### Band gap, density and volume per atom for a set of crystals that contain indium

This table holds 6 crystals that contain indium. The band gap, density and volume per atom shown for each were calculated with PBEsol+D3(BJ) in the unnamed code.

| crystal | structure | band gap (eV) | density (g/cm³) | volume per atom (Å³) |
|---|---|---|---|---|
| InB3P2N2 | Pmm2 | 0.4 | 3.8 | 12.9 |
| In2CS | P3m1 | 0.0 | 5.7 | 20.0 |
| AlInO3 | R32 | 2.6 | 6.1 | 10.4 |
| InGaZnO4 | R3m | 1.2 | 6.5 | 11.5 |
| AlGaIn2O6 | R3 | 2.2 | 6.6 | 10.7 |
| GaInO3 | R32 | 1.7 | 7.0 | 11.0 |

No crystal in the table has a volume per atom above that of In2CS (20.0 Å³) or below that of AlInO3 (10.4 Å³). The ranking by volume per atom is the exact reverse of the ranking by band gap for every crystal in the table. Among the 3 crystals that contain gallium, the volume per atom averages 11.1 Å³. The remaining crystals average 14.4 Å³.